Table of density of states near the Fermi level and maximum shift of a host atom for carbon interstitials

We calculated the density of states near the Fermi level and maximum shift of a host atom of 13 carbon interstitials with r2SCAN in the unnamed plane-wave code. The results are collected in the table.

\begin{tabular}{lrrrr}
\hline
crystal & crystal structure & defect & DOS within 0.4 eV of the Fermi level (states/eV per atom) & max. shift of a host atom (Å) \\
\hline
Ta5NbN6 & Pm & C interstitial, cell of 25 atoms & 0.1 & 2.2 \\
ZrAl3 & I4/mmm & C interstitial, cell of 41 atoms & 0.3 & 0.2 \\
ZrTiSi4 & F222 & C interstitial, cell of 37 atoms & 0.3 & 0.3 \\
HfZn2Ge & P4/mmm & C interstitial, cell of 33 atoms & 0.3 & 0.1 \\
Zr2W2C3 & R3m & C interstitial, cell of 29 atoms & 0.3 & 0.1 \\
BaAu5 & P6/mmm & C interstitial, cell of 37 atoms & 0.4 & 0.4 \\
TaWMoN3 & R3 & C interstitial, cell of 25 atoms & 0.4 & 0.7 \\
Li & fcc & C interstitial, cell of 37 atoms & 0.4 & 0.2 \\
ThZn4 & I4/mmm & C interstitial, −1.5\% biaxial strain in the (001) plane, cell of 26 atoms & 0.4 & 0.2 \\
Zr3CN & R-3 & C interstitial, cell of 31 atoms & 0.5 & 0.1 \\
Ti5Se4 & I4/m & C interstitial, cell of 28 atoms & 0.6 & 0.9 \\
Ru & hcp & C interstitial, cell of 37 atoms & 0.8 & 0.1 \\
CsO2 & I4/mmm & C interstitial, −2\% biaxial strain in the (001) plane, cell of 25 atoms & 0.8 & 1.9 \\
\hline
\end{tabular}

A plot of the density of states near the Fermi level against the maximum shift of a host atom would show no clear trend for this set.